### Notes on maximum atomic spin moment and density of states near the Fermi level of point defects in crystals that contain iron

For 8 point defects in crystals that contain iron I calculated the maximum atomic spin moment and density of states near the Fermi level with BEEF-vdW, using VASP 6.6.1. The results are in the table. Structure relaxation was done earlier, with r2SCAN.

```json
[
  {"crystal": "GaFe3", "crystal structure": "Fm-3m", "defect": "Ni-doped, cell of 32 atoms", "max. spin moment of an atom (μB)": 2.4, "DOS within 0.4 eV of the Fermi level (states/eV per atom)": 1.003},
  {"crystal": "AlFe3", "crystal structure": "Fm-3m", "defect": "Co-doped, cell of 32 atoms", "max. spin moment of an atom (μB)": 2.4, "DOS within 0.4 eV of the Fermi level (states/eV per atom)": 0.952},
  {"crystal": "Al3Fe5", "crystal structure": "Im-3m", "defect": "Fe vacancy (next to 8 Fe), cell of 31 atoms", "max. spin moment of an atom (μB)": 2.5, "DOS within 0.4 eV of the Fermi level (states/eV per atom)": 0.944},
  {"crystal": "FeNi3", "crystal structure": "Cu3Au type", "defect": "Au-doped, cell of 32 atoms", "max. spin moment of an atom (μB)": 2.9, "DOS within 0.4 eV of the Fermi level (states/eV per atom)": 0.911},
  {"crystal": "FeNiPt2", "crystal structure": "P4/mmm", "defect": "Cu-doped, cell of 32 atoms", "max. spin moment of an atom (μB)": 3.1, "DOS within 0.4 eV of the Fermi level (states/eV per atom)": 0.878},
  {"crystal": "FeCo", "crystal structure": "CsCl type", "defect": "Cd-doped, cell of 32 atoms", "max. spin moment of an atom (μB)": 2.8, "DOS within 0.4 eV of the Fermi level (states/eV per atom)": 0.848},
  {"crystal": "GaFeCo2", "crystal structure": "Heusler", "defect": "Al-doped, cell of 32 atoms", "max. spin moment of an atom (μB)": 2.8, "DOS within 0.4 eV of the Fermi level (states/eV per atom)": 0.419},
  {"crystal": "MnAl2FeRh4", "crystal structure": "P4/mmm", "defect": "Mg-doped, cell of 32 atoms", "max. spin moment of an atom (μB)": 3.7, "DOS within 0.4 eV of the Fermi level (states/eV per atom)": 0.416}
]
```

Of all entries, Ni-doped GaFe3 comes out with the highest density of states near the Fermi level (1.003 states/eV per atom). The lowest density of states near the Fermi level is that of Mg-doped MnAl2FeRh4, at 0.416 states/eV per atom. On the whole, the maximum atomic spin moment is smaller where the density of states near the Fermi level is higher. I note Cu-doped FeNiPt2 against Al-doped GaFeCo2 as an exception: the density of states near the Fermi level is 0.878 states/eV per atom vs. 0.419 states/eV per atom, so the density of states near the Fermi level of Cu-doped FeNiPt2 is higher, while its maximum atomic spin moment, 3.1 μB, is larger than the 2.8 μB I get for Al-doped GaFeCo2. Similar density of states near the Fermi level does not mean similar maximum atomic spin moment here: Al-doped GaFeCo2 (0.419 states/eV per atom, 2.8 μB) and Mg-doped MnAl2FeRh4 (0.416 states/eV per atom, 3.7 μB).